Here we look at 10 films that contain silver. For each one the table gives density of states near the Fermi level and work function, calculated with LDA using CP2K. Before these calculations, each structure had been relaxed with r2SCAN.

| crystal | crystal structure | film | DOS within 0.2 eV of the Fermi level (states/eV per atom) | work function (eV) |
|---|---|---|---|---|
| Ag3O4(010) | P2_1/c | 4.6 Å | 0.9 | 6.73 |
| NiAg2Sn(100) | P4/nmm | 6.3 Å | 0.6 | 4.81 |
| CuAgSn(001) | I4/mmm | 12.6 Å | 0.3 | 4.67 |
| Al3CuAg(11-20) | P3m1 | 4.2 Å | 0.4 | 4.60 |
| Ti2Ag2SiGe(100) | Pmn2_1 | 3.8 Å | 0.8 | 4.42 |
| Al3Cu3Ag(11-20) | R3m | 6.9 Å | 0.4 | 4.39 |
| ZrAg(110) | P4/nmm | 7.3 Å | 1.0 | 4.38 |
| AlCuAg(100) | Imm2 | 6.0 Å | 0.3 | 4.20 |
| ScAgGe(10-10) | P-62m | 13.8 Å | 0.4 | 4.02 |
| CaAg(001) | Cmcm | 13.7 Å | 0.6 | 3.24 |

For the work function, the two ends of the range are Ag3O4(010) and CaAg(001). Ag3O4(010) sits at the top with 6.73 eV, and CaAg(001) sits at the bottom with 3.24 eV. The density of states near the Fermi level does not follow the work function in any obvious way. Neither one rises or falls with the other across the table. A useful pair is Al3Cu3Ag(11-20) and ZrAg(110). Their work function is almost equal (4.39 eV and 4.38 eV), but the density of states near the Fermi level is 0.4 states/eV per atom for Al3Cu3Ag(11-20) and 1.0 states/eV per atom for ZrAg(110).